### Elastic constant C44 and longitudinal speed of sound for a set of crystals of space group P4/nmm

For 14 crystals of space group P4/nmm, the elastic constant C44 and longitudinal speed of sound were calculated with r2SCAN, using the unnamed code, and are given below.

| crystal | C44 (GPa) | longitudinal speed of sound (km/s) |
|---|---|---|
| TaSeN | 59.8 | 5.045 |
| ZrTiAg | 55.0 | 4.883 |
| ZrSnTe | 54.9 | 4.652 |
| YTiGa | 48.5 | 5.077 |
| ThAsTe | 43.9 | 3.875 |
| MoO3 | 42.5 | 6.955 |
| NbPO5 | 41.9 | 6.935 |
| ThSbTe | 37.0 | 3.703 |
| LaClO | 32.9 | 4.850 |
| ThBrN | 23.8 | 3.036 |
| NaMgAs | 16.8 | 4.754 |
| NaLiTe | 15.7 | 3.632 |
| NaMgBi | 12.6 | 3.102 |
| RbMgBi | 8.5 | 2.748 |

Where the longitudinal speed of sound was higher, the elastic constant C44 was usually higher too. One counterexample was MoO3, whose longitudinal speed of sound of 6.955 km/s was higher than that of ZrTiAg, at 4.883 km/s. Its elastic constant C44, 42.5 GPa, was nevertheless lower than the 55.0 GPa found for ZrTiAg. The values for NbPO5 and ZrSnTe did not follow the tendency either. The longitudinal speed of sound was 6.935 km/s for NbPO5 and 4.652 km/s for ZrSnTe, so it was higher for NbPO5, and yet the elastic constant C44 of NbPO5, at 41.9 GPa, was lower than the 54.9 GPa of ZrSnTe.